# Crystals of four elements: density and mean nearest-neighbour distance

Calculated with rev-vdW-DF2 in VASP, the density and mean nearest-neighbour distance of 12 crystals of four elements are collected in the table below. Mean atomic masses in the table follow from the formulas and are not results of the calculations.

| crystal | density (g/cm³) | mean nearest-neighbour distance (Å) | mean atomic mass (u) |
|---|---|---|---|
| GeBiSbTe4 (Cm) | 6.8 | 2.993 | 130.5 |
| Ta2NbReTe8 (P3m1) | 8.7 | 2.778 | 138.5 |
| ZrHfNb2Se8 (P2/m) | 6.5 | 2.630 | 90.6 |
| SbAsS2I2 (Pmc2_1) | 5.0 | 2.624 | 85.8 |
| NbMoTeSe3 (P3m1) | 6.9 | 2.607 | 92.2 |
| ReSnSeS3 (P3m1) | 6.2 | 2.519 | 80.0 |
| TaWSe2S2 (P-6m2) | 8.2 | 2.511 | 97.8 |
| HfPtSnS6 (Cm) | 6.0 | 2.471 | 76.1 |
| WGeSeS3 (P3m1) | 6.1 | 2.448 | 71.9 |
| SiGeAsP (R3m) | 4.1 | 2.320 | 51.7 |
| Mg2ZnGe3O6 (Pm) | 4.4 | 1.940 | 35.7 |
| Ga3InB2N6 (P3m1) | 5.3 | 1.857 | 35.8 |

With 8.7 g/cm³, Ta2NbReTe8 has the highest density listed, while SiGeAsP has the lowest at 4.1 g/cm³. As a rule, a higher mean atomic mass goes with a higher density in this table, though not in every case.

Not every pair follows this. For SbAsS2I2, the mean atomic mass is higher than for WGeSeS3 (85.8 u against 71.9 u), but the density is lower (5.0 g/cm³ against 6.1 g/cm³). Although the atoms of SbAsS2I2 are heavier, it is the less dense of the two because they take up more room, with a volume per atom of 28.48 Å³ against 19.67 Å³ for WGeSeS3. Since density is the mean atomic mass divided by the volume per atom, this accounts for the difference. The 3 crystals that contain tellurium have a mean density of 7.5 g/cm³, the others one of 5.8 g/cm³.